### Results for phosphorus-doped crystals: change in volume per atom and density of states near the Fermi level

Using VASP 6.6.1 at the PBEsol level, we calculated the change in volume per atom and density of states near the Fermi level of 13 phosphorus-doped crystals. The values are listed below.

```json
[
  {"crystal": "InAgSe2", "crystal structure": "P3m1", "defect": "P-doped, cell of 36 atoms", "change in volume (%)": -1.0, "DOS within 0.4 eV of the Fermi level (states/eV per atom)": 0.195},
  {"crystal": "Zr4Al2CN", "crystal structure": "P-3m1", "defect": "P-doped, cell of 32 atoms", "change in volume (%)": 2.0, "DOS within 0.4 eV of the Fermi level (states/eV per atom)": 0.391},
  {"crystal": "SrMn2As2", "crystal structure": "P-3m1", "defect": "P-doped, cell of 30 atoms", "change in volume (%)": -1.1, "DOS within 0.4 eV of the Fermi level (states/eV per atom)": 0.776},
  {"crystal": "RbCu4S3", "crystal structure": "P4/mmm", "defect": "P-doped, cell of 32 atoms", "change in volume (%)": 0.0, "DOS within 0.4 eV of the Fermi level (states/eV per atom)": 0.410},
  {"crystal": "NbC", "crystal structure": "rock salt", "defect": "P-doped, cell of 32 atoms", "change in volume (%)": 2.9, "DOS within 0.4 eV of the Fermi level (states/eV per atom)": 0.346},
  {"crystal": "Hf8N5", "crystal structure": "P-4m2", "defect": "P-doped, cell of 26 atoms", "change in volume (%)": 3.8, "DOS within 0.4 eV of the Fermi level (states/eV per atom)": 0.458},
  {"crystal": "PdSbSe", "crystal structure": "P2_13", "defect": "P-doped, cell of 24 atoms", "change in volume (%)": -1.4, "DOS within 0.4 eV of the Fermi level (states/eV per atom)": 0.405},
  {"crystal": "MgSe2", "crystal structure": "P6_3/mmc", "defect": "P-doped, cell of 24 atoms", "change in volume (%)": -1.0, "DOS within 0.4 eV of the Fermi level (states/eV per atom)": 0.230},
  {"crystal": "NbN", "crystal structure": "NiAs type", "defect": "P-doped, cell of 36 atoms", "change in volume (%)": 2.9, "DOS within 0.4 eV of the Fermi level (states/eV per atom)": 0.238},
  {"crystal": "TaNb3N4", "crystal structure": "Cm", "defect": "P-doped, cell of 24 atoms", "change in volume (%)": 4.0, "DOS within 0.4 eV of the Fermi level (states/eV per atom)": 0.166},
  {"crystal": "Sc2FeSO3", "crystal structure": "P-6m2", "defect": "P-doped, cell of 28 atoms", "change in volume (%)": 1.0, "DOS within 0.4 eV of the Fermi level (states/eV per atom)": 0.360},
  {"crystal": "Nb2CS", "crystal structure": "P6_3/mmc", "defect": "P-doped, cell of 32 atoms", "change in volume (%)": 2.8, "DOS within 0.4 eV of the Fermi level (states/eV per atom)": 0.487},
  {"crystal": "CuO", "crystal structure": "P4_2/mmc", "defect": "P-doped, cell of 32 atoms", "change in volume (%)": 3.3, "DOS within 0.4 eV of the Fermi level (states/eV per atom)": 0.509}
]
```

The density of states near the Fermi level ranges from 0.166 states/eV per atom for P-doped TaNb3N4 to 0.776 states/eV per atom for P-doped SrMn2As2. No clear trend links the change in volume per atom to the density of states near the Fermi level in these results.